# Computed lattice parameter a and density, crystals with the zinc-blende structure

For 10 crystals with the zinc-blende structure I calculated the lattice parameter a and density with r2SCAN, using VASP. The results are in the table.

| crystal | a (Å) | density (g/cm³) |
|---|---|---|
| AlNi | 5.31 | 3.8 |
| CdTe | 6.56 | 5.6 |
| VAu | 5.77 | 8.6 |
| CdS | 5.89 | 4.7 |
| GaIn | 6.23 | 5.1 |
| CaO | 5.23 | 2.6 |
| CdSe | 6.14 | 5.5 |
| TaO | 4.77 | 12.0 |
| TiTe | 6.23 | 4.8 |
| BeS | 4.87 | 2.4 |

There is no clear tendency linking density and lattice parameter a among these entries. I get the highest density for TaO, at 12.0 g/cm³, and the lowest density for BeS, at 2.4 g/cm³. In the series CdS 4.7 g/cm³, CdSe 5.5 g/cm³, CdTe 5.6 g/cm³, where one element is replaced by the next one down its group, the density increases each time.